The table holds calculated band gap and ionisation energy. It covers 8 films with (010) faces. The calculations used r2SCAN+D3(BJ) in VASP 6.6.1. A relaxation with PBEsol preceded these calculations.

\begin{tabular}{lrrrr}
\hline
crystal & crystal structure & film & band gap (eV) & ionisation energy (eV) \\
\hline
Ag3SnP7(010) & P2\_1/m & 11.0 Å & 0.236 & 5.2 \\
In3SbP2(010) & Imm2 & 12.9 Å & 0.813 & 4.8 \\
Al2BAs2P(010) & – & 11 Å, P at the surface & 0.934 & 4.9 \\
Al2InAsP2(010) & Imm2 & 12.0 Å & 1.065 & 5.5 \\
Al2InSbAs2(010) & Imm2 & 4.2 Å & 1.253 & 4.9 \\
Al6As5P(010) & Cm & 18.0 Å & 1.276 & 5.7 \\
Ga3AsPN(010) & Cm & 7.3 Å & 1.893 & 5.6 \\
SrCl2(010) & Pnnm & 6.6 Å & 5.887 & 7.9 \\
\hline
\end{tabular}

Of all entries, SrCl2(010) has the highest ionisation energy: 7.9 eV. At the other end is In3SbP2(010), with 4.8 eV. There is a positive tendency. Where the ionisation energy is higher, the band gap is mostly larger too. Compare Ag3SnP7(010) and Al2BAs2P(010). The ionisation energy of Ag3SnP7(010) is higher: 5.2 eV against 4.9 eV. But its band gap is smaller: 0.236 eV against 0.934 eV.